Runs in the unnamed code with r2SCAN gave the band gap, formation energy and minimum optical phonon frequency of the 11 crystals of three elements listed in the table. The column for mean atomic mass came from the chemical formula alone, not from any calculation.

```
crystal                band gap (eV)  formation energy (eV/atom)  min. optical phonon at Γ (cm⁻¹)  mean atomic mass (u)
TiHgPt2 (Heusler)               0.00                       -0.49                            70.44                 159.7
TaNbN (P3m1)                    0.00                       -0.92                           116.82                  96.0
SrRu2As2 (I4/mmm)               0.00                       -0.78                            92.79                  87.9
Pt2BC2 (I4/mmm)                 0.00                        0.92                          -317.97                  85.0
RbCuSe (half-Heusler)           0.16                       -0.11                           -69.49                  76.0
Sc2InCo (P4/mmm)                0.00                       -0.49                           121.36                  65.9
Nb3VC2 (P3m1)                   0.00                       -0.57                            84.52                  58.9
CdSiP2 (I-42d)                  1.60                       -0.29                            69.37                  50.6
Si6GeSn (P-42m)                 0.32                        0.08                            88.87                  45.0
TiZnO3 (Pna2_1)                 3.19                       -2.59                            90.38                  32.2
MgBeC4 (Cmmm)                   2.42                        0.47                          -381.79                  13.6
```

In most cases, a crystal with a higher formation energy showed a lower minimum optical phonon frequency. Against this tendency, the minimum optical phonon frequency of Sc2InCo (121.36 cm⁻¹) was higher than that of TiZnO3 (90.38 cm⁻¹), even though Sc2InCo had the higher formation energy (-0.49 eV/atom against -2.59 eV/atom).

A negative frequency in the phonon table stood for an imaginary frequency, which meant that the structure was not stable in this form.